**Films with (11-20) faces that contain oxygen: surface energy and mean nearest-neighbour distance**

For 17 films with (11-20) faces that contain oxygen I ran PET-OMAD-S calculations in UPET. The table shows the resulting surface energy and mean nearest-neighbour distance.

| crystal | crystal structure | film | surface energy (J/m²) | mean nearest-neighbour distance (Å) |
|---|---|---|---|---|
| Sc2TeSeO(11-20) | R3m | 3.7 Å | 0.52 | 2.315 |
| MgHfIn2O6(11-20) | P-3m1 | 5.2 Å | 1.03 | 2.049 |
| W2CO(11-20) | P3m1 | 7.3 Å | 0.94 | 2.026 |
| Mo2O3(11-20) | R-3c | 9.3 Å | 1.74 | 2.006 |
| InGaZnO4(11-20) | R3m | 6.6 Å | 1.09 | 1.936 |
| MgZnO2(11-20) | R3m | 9.8 Å | 1.23 | 1.925 |
| Zn3CdO4(11-20) | P3m1 | 5.0 Å | 0.92 | 1.923 |
| MgZn2O3(11-20) | P3m1 | 8.0 Å | 1.17 | 1.917 |
| ZnHgO2(11-20) | P3m1 | 3.4 Å | 0.34 | 1.906 |
| CoAgO2(11-20) | R-3m | 4.3 Å | 1.58 | 1.884 |
| MgTiO3(11-20) | R-3 | 10.2 Å | 1.41 | 1.882 |
| LiNbO3(11-20) | R3c | 10.1 Å | 1.11 | 1.877 |
| ZrCu2WO6(11-20) | R-3 | 10.4 Å | 0.87 | 1.875 |
| LiTaO3(11-20) | R3c | 5.2 Å | 1.14 | 1.865 |
| ZnGeO3(11-20) | R3c | 7.5 Å | 1.16 | 1.841 |
| Al2O3(11-20) | R3m | 10.6 Å | 1.63 | 1.810 |
| LiO(11-20) | P6_3/mmc | 7.9 Å | 0.99 | 1.730 |

In this set, the mean nearest-neighbour distance and the surface energy don't seem to be connected in any obvious way.